A table of band gaps for crystals that contain oxygen

Using FLEUR MaX-R8.1 at the PW91 level, the band gaps were worked out for 12 crystals that contain oxygen, as the table shows. The structures used here had first been relaxed with PBE. The average atomic mass came from the formula alone, not from the calculations.

| crystal | structure | band gap (eV) | mean atomic mass (u) |
|---|---|---|---|
| SrHfO3 | I4/mcm | 4.1 | 63 |
| NaLaO2 | I4_1/amd | 3.1 | 48 |
| Mg2ZnO3 | C2/m | 2.9 | 27 |
| PbSb2O6 | P-31m | 2.0 | 61 |
| NaNbO2 | P6_3/mmc | 1.4 | 37 |
| HfTiGe2O6 | P4/mmm | 1.2 | 47 |
| AlGaCu2O4 | P-3m1 | 1.2 | 36 |
| SnO2 | Pa-3 | 0.6 | 50 |
| GeSn3O8 | Pmmm | 0.4 | 46 |
| Sr2PtTeO6 | I4/m | 0.2 | 59 |
| CaCoO2 | P4/mmm | 0.0 | 33 |
| AuHO | Fddd | 0.0 | 71 |

There was no obvious pattern connecting the mean atomic mass to the band gap in this set.